## Iron-doped crystals and their calculated substitution energy, distance to the site's neighbours and change in volume per atom

This brief covers 10 iron-doped crystals. Their substitution energy, distance to the site's neighbours and change in volume per atom, as listed in the table, were calculated with MACE-MPA-0 in MACE 0.3.16.

```
crystal     crystal structure                                                               defect  substitution energy (eV)  mean distance to neighbours (Å)  change in volume (%)
LiCo2                P6_3/mmc                                           Fe-doped, cell of 36 atoms                      0.09                            2.382                  0.16
InAs                     R-3m  Fe-doped, +0.8% biaxial strain in the (111) plane, cell of 32 atoms                      0.12                            2.379                 -0.10
NiPdPt2Si4                 Pm                                           Fe-doped, cell of 32 atoms                      0.12                            2.569                 -0.13
MgAl2Cu                  Cmcm                                           Fe-doped, cell of 32 atoms                      0.15                            2.534                 -0.51
AuPd                     R-3m                                           Fe-doped, cell of 32 atoms                      0.18                            2.829                 -0.47
Ru                        hcp                                           Fe-doped, cell of 36 atoms                      0.30                            2.683                 -0.41
CoSi                    P2_13                                           Fe-doped, cell of 32 atoms                      1.40                            2.543                  0.49
AlGa2As3                 P3m1                                           Fe-doped, cell of 24 atoms                      1.60                            2.405                 -0.88
InSb              zinc blende                                           Fe-doped, cell of 32 atoms                      1.73                            2.540                 -2.77
NbN                   WC type                                           Fe-doped, cell of 36 atoms                      2.62                            2.246                 -0.70
```

In general, the substitution energy is lower where the change in volume per atom is larger, although the trend is not strict. The tendency does not hold for Fe-doped CoSi compared with Fe-doped NiPdPt2Si4. Although the change in volume per atom of Fe-doped CoSi is larger, 0.49 % as opposed to -0.13 %, its substitution energy of 1.40 eV is higher than the 0.12 eV of Fe-doped NiPdPt2Si4. A further exception concerns Fe-doped Ru and Fe-doped MgAl2Cu. Fe-doped Ru has the larger change in volume per atom (-0.41 % against -0.51 %), yet its substitution energy (0.30 eV) is higher than that of Fe-doped MgAl2Cu (0.15 eV).